The table below gives the ionisation energy and minimum direct gap of 8 films that contain chlorine, which I calculated with HSE06 in VASP 6.6.1. I took the structures from an earlier relaxation at the PBE level.

| crystal | crystal structure | film | ionisation energy (eV) | minimum direct gap (eV) |
|---|---|---|---|---|
| CuCl(11-20) | wurtzite | 7.7 Å | 6.299 | 3.12 |
| Cs2CdCl4(100) | I4/mmm | 13.4 Å | 6.866 | 4.61 |
| K2BrCl(11-20) | R-3m | 9.2 Å | 6.535 | 5.11 |
| KCdCl3(010) | Pnma | 4.1 Å | 8.520 | 5.63 |
| Cd2AsCl(11-20) | P3m1 | 6.7 Å | 5.649 | 1.72 |
| Na3I2Cl(11-20) | P-3m1 | 4.4 Å | 6.687 | 4.63 |
| Li4AgCl5(100) | I4/mmm | 5.6 Å | 5.717 | 2.77 |
| GaCuPCl(11-20) | R3m | 7.7 Å | 6.189 | 2.96 |

The minimum direct gap is largest for KCdCl3(010) and smallest for Cd2AsCl(11-20). Crystals with a larger minimum direct gap mostly have a higher ionisation energy as well. K2BrCl(11-20) and Cs2CdCl4(100) go against this: K2BrCl(11-20) has the larger minimum direct gap of the two (5.11 eV against 4.61 eV), yet its ionisation energy is lower (6.535 eV against 6.866 eV).